## Summary of volume per atom and net spin moment per atom for crystals of space group P-6m2

Listed below are 10 crystals of space group P-6m2 together with their volume per atom and net spin moment per atom. These values were obtained from rev-vdW-DF2 calculations in VASP 6.6.1.

| crystal | volume per atom (Å³) | net moment per atom (μB) |
|---|---|---|
| TaCrTe4 | 26.2 | 0.3 |
| VMoP2I2 | 23.9 | 0.4 |
| MnWP2Br2 | 23.4 | 0.8 |
| FeSbTe2S2 | 22.3 | 0.2 |
| Mn2PBr | 21.1 | 1.4 |
| NbVSe4 | 20.5 | 0.1 |
| ReWSe4 | 20.4 | 0.1 |
| TaFeSe4 | 20.4 | 0.3 |
| VCrN2Cl2 | 15.6 | 0.7 |
| FeBPN | 11.7 | 0.3 |

The volume per atom and the net spin moment per atom of these crystals do not appear to be related in any clear way. Of the crystals in the table, TaCrTe4 has the largest volume per atom, at 26.2 Å³, and FeBPN has the smallest, at 11.7 Å³.